## Young's modulus, longitudinal speed of sound and Poisson's ratio of elemental crystals

VASP calculations at the rSCAN level gave the Young's modulus, longitudinal speed of sound and Poisson's ratio of 13 elemental crystals shown in the table.

```
crystal       Young's modulus (GPa)  longitudinal speed of sound (km/s)  Poisson's ratio
C (diamond)                  1183.5                                18.4            0.068
Si (diamond)                  168.9                                 9.0            0.211
Ru (fcc)                      484.4                                 6.9            0.257
Mo (bcc)                      321.1                                 6.6            0.304
Rh (fcc)                      410.1                                 6.3            0.258
Ir (fcc)                      583.5                                 5.6            0.241
Re (fcc)                      480.3                                 5.5            0.297
Ge (diamond)                  131.5                                 5.3            0.199
W (bcc)                       405.6                                 5.3            0.294
Pd (fcc)                      118.5                                 4.5            0.395
Ag (fcc)                       84.4                                 3.8            0.367
Sn (diamond)                   62.6                                 3.7            0.255
Au (fcc)                       60.3                                 3.1            0.436
```

The highest Young's modulus in the table is that of C, 1183.5 GPa, and the lowest is that of Au, 60.3 GPa. A higher Young's modulus usually goes together with a higher longitudinal speed of sound in this table. Ir has a higher Young's modulus than Si (583.5 GPa against 168.9 GPa), but its longitudinal speed of sound is lower (5.6 km/s against 9.0 km/s).